Calculated formation energy and mean nearest-neighbour distance for crystals of space group Pm that contain germanium

We ran PBE calculations in Quantum ESPRESSO for 17 crystals of space group Pm that contain germanium. The table shows the resulting formation energy and mean nearest-neighbour distance. The mean atomic mass does not come from the calculations. You can get it from the formula alone.

| crystal | mean atomic mass (u) | formation energy (eV/atom) | mean nearest-neighbour distance (Å) |
|---|---|---|---|
| SiGeSn2C2N8 | 34 | 0.4113 | 1.6465 |
| CoNiSi4Ge2 | 47 | -0.0612 | 2.3274 |
| NiPtSiGe | 89 | -0.4763 | 2.3829 |
| SiGeSn2O8 | 39 | -1.7563 | 1.9168 |
| SiGePb2O8 | 54 | -1.2969 | 1.9439 |
| Ni4SiGe3 | 60 | -0.3372 | 2.3365 |
| Pd2Pt2Si3Ge | 95 | -0.5536 | 2.4504 |
| SiGe5P8 | 46 | 0.1925 | 2.3291 |
| Ni2Pd2SiGe3 | 72 | -0.3881 | 2.3934 |
| Hf2V2Si3Ge | 77 | -0.4791 | 2.5123 |
| Ti3VSi3Ge | 44 | -0.6076 | 2.4833 |
| Ti4Ni4PtSi2Ge | 63 | -0.6966 | 2.4271 |
| Ni2Pd2Si3Ge | 61 | -0.4544 | 2.3561 |
| Hf2GeN4 | 69 | -0.9483 | 1.9586 |
| Pd4SiGe3 | 84 | -0.4642 | 2.5016 |
| PdPt3Si3Ge | 106 | -0.5964 | 2.4520 |
| Pt4SiGe3 | 128 | -0.5120 | 2.4838 |

SiGeSn2C2N8 has the smallest mean nearest-neighbour distance of all entries. Hf2V2Si3Ge has the largest mean nearest-neighbour distance. Compare the mean nearest-neighbour distance and mean atomic mass columns. Mostly, where the mean nearest-neighbour distance is larger, the mean atomic mass is higher too. Not all crystals follow it. Ti3VSi3Ge has a larger mean nearest-neighbour distance than Hf2GeN4, 2.4833 Å versus 1.9586 Å. Its mean atomic mass, however, is lower: 44 u versus 69 u. Compare Ti3VSi3Ge and PdPt3Si3Ge. The mean nearest-neighbour distance is nearly equal (2.4833 Å and 2.4520 Å). The mean atomic mass, however, is 44 u and 106 u.